**Values of formation energy, density and band gap across crystals of space group Cm that contain fluorine**

The table below lists the formation energy, density and band gap of 8 crystals of space group Cm that contain fluorine, all calculated with PBE in VASP.

```
crystal     formation energy (eV/atom)  density (g/cm³)  band gap (eV)
BaMgI2F2                        −2.565            4.379          2.708
KScCd2F8                        −2.763            3.284          3.592
Al4As3F3                        −1.543            3.471          1.895
BaMgCl2F2                       −2.955            3.406          5.262
Ba2Sn2N3F3                      −1.196            5.851          0.000
MgZnH3F                         −0.693            3.034          1.841
BaMgBr2F2                       −2.798            4.103          4.158
Mg2Zn2H5F3                      −1.083            3.216          2.368
```

No crystal in the table has a formation energy above that of MgZnH3F (−0.693 eV/atom) or below that of BaMgCl2F2 (−2.955 eV/atom). Where the formation energy is higher, the band gap is usually smaller. For MgZnH3F and Ba2Sn2N3F3 the rule breaks down. The formation energy is −0.693 eV/atom for MgZnH3F and −1.196 eV/atom for Ba2Sn2N3F3, while the band gap is 1.841 eV for MgZnH3F and 0.000 eV for Ba2Sn2N3F3, so the band gap of MgZnH3F is larger.